Overview of crystals that contain oxygen with calculated Debye temperature and shear modulus

Below are 9 crystals that contain oxygen, each with its Debye temperature and shear modulus as calculated with SevenNet-0 in SevenNet.

| crystal | structure | elastic Debye temperature (K) | shear modulus (GPa) |
|---|---|---|---|
| ScFeO3 | R3c | 584.2 | 68 |
| SiGeO4 | P2_1 | 400.6 | 29 |
| Ti2N2O | Cmc2_1 | 380.1 | 24 |
| ZrO2 | fluorite | 584.2 | 93 |
| Ba4TiTa2FeO12 | I4/mmm | 426.7 | 69 |
| Mg5Cu2O7 | C2/m | 541.3 | 53 |
| TaNbB2O8 | I-4m2 | 737.0 | 139 |
| MgIn2O4 | spinel | 416.3 | 50 |
| GdY3Ti4O12 | Pm | 468.0 | 58 |

The table shows a tendency for the Debye temperature to increase along with the shear modulus. Counter to this tendency, the Debye temperature of Ba4TiTa2FeO12 (426.7 K) is lower than that of Mg5Cu2O7 (541.3 K), even though the shear modulus of Ba4TiTa2FeO12 is higher (69 GPa vs 53 GPa).